This table covers 8 films that contain titanium. For each, it gives the electron affinity, minimum direct gap and ionisation energy. We calculated them with WC in GPAW. All structures were first relaxed with r2SCAN. The calculations here used those structures.

| crystal | crystal structure | film | electron affinity (eV) | minimum direct gap (eV) | ionisation energy (eV) |
|---|---|---|---|---|---|
| TiRuTe(110) | half-Heusler | 8.6 Å | 3.8 | 0.265 | 4.09 |
| TiSnS4(110) | Imma | 5.0 Å | 5.2 | 0.866 | 6.05 |
| TiGeO4(010) | Cmmm | 13.0 Å | 6.4 | 1.313 | 7.75 |
| TiWO5(100) | Pmn2_1 | 5.7 Å | 5.5 | 2.184 | 6.98 |
| ZrTiO4(001) | P2_1 | 15.3 Å | 1.4 | 2.526 | 3.95 |
| TiO2(001) | Pnma | 9.0 Å | 4.1 | 2.654 | 6.57 |
| Sr2TiSnO6(100) | I4/m | 11.2 Å | 3.7 | 2.675 | 6.34 |
| TiSiO4(010) | Pmc2_1 | 15.3 Å | 3.4 | 3.123 | 6.51 |

TiGeO4(010) has the highest ionisation energy in the table, 7.75 eV. ZrTiO4(001) has the lowest, 3.95 eV. The electron affinity and the ionisation energy tend to rise together. A larger electron affinity usually goes with a higher ionisation energy. An exception is TiRuTe(110). Its electron affinity of 3.8 eV is larger than the 3.4 eV of TiSiO4(010). Its ionisation energy of 4.09 eV is lower than the 6.51 eV of TiSiO4(010).